The formation energy and density given below for 9 crystals of space group Amm2 that contain arsenic were obtained from PBE+D3(BJ) calculations performed with CP2K.

```
crystal,formation energy (eV/atom),density (g/cm³)
Al4AsP3,-0.56,2.74
Al4Sb3As,-0.16,4.12
Ga4Sb3As,-0.15,5.40
Al2In2Sb3As,-0.10,4.94
Li4SiSnAs4,-0.10,3.94
AlGaIn2Sb3As,-0.09,5.20
In4Sb3As,-0.08,5.53
Ga3InAs2N2,-0.05,5.79
B4Sb3As,0.34,5.91
```

The density and the formation energy are positively correlated in this set, in that a higher density usually goes together with a higher formation energy. Ga4Sb3As and Al2In2Sb3As provide a counterexample. The density of Ga4Sb3As is higher (5.40 g/cm³ against 4.94 g/cm³), but the formation energy of Ga4Sb3As is lower (-0.15 eV/atom against -0.10 eV/atom). Replacing one element by the one below it in the same group does not shift the formation energy in a single direction: B4Sb3As 0.34 eV/atom, Al4Sb3As -0.16 eV/atom, Ga4Sb3As -0.15 eV/atom, In4Sb3As -0.08 eV/atom.

These results do not establish that every crystal considered can be produced, and a number of them remain purely hypothetical.